# Computed values of density and c-axis Drude plasma energy: crystals that contain nitrogen

For each of 9 crystals that contain nitrogen, the table gives density and c-axis Drude plasma energy. The values come from calculations with PBEsol, carried out in the unnamed plane-wave code.

| crystal | structure | density (g/cm³) | c-axis Drude plasma energy (eV) |
|---|---|---|---|
| HfTaN2 | P-3m1 | 14.4 | 4.1 |
| WMoN | I-4m2 | 13.7 | 4.6 |
| WMoN2 | P-6m2 | 12.8 | 8.6 |
| TiW2CN2 | P-6m2 | 12.7 | 1.3 |
| Hf2NbCN2 | P-3m1 | 11.9 | 5.7 |
| Lu3N2 | R-3m | 11.4 | 1.9 |
| VWCN | R3m | 11.3 | 2.9 |
| ScHfN2 | P4/mmm | 9.3 | 6.8 |
| In2SbN | R3m | 6.5 | 3.0 |

In this set, the c-axis Drude plasma energy shows no clear dependence on the density. Of all entries, WMoN2 has the highest c-axis Drude plasma energy, 8.6 eV, and TiW2CN2 the lowest c-axis Drude plasma energy, 1.3 eV.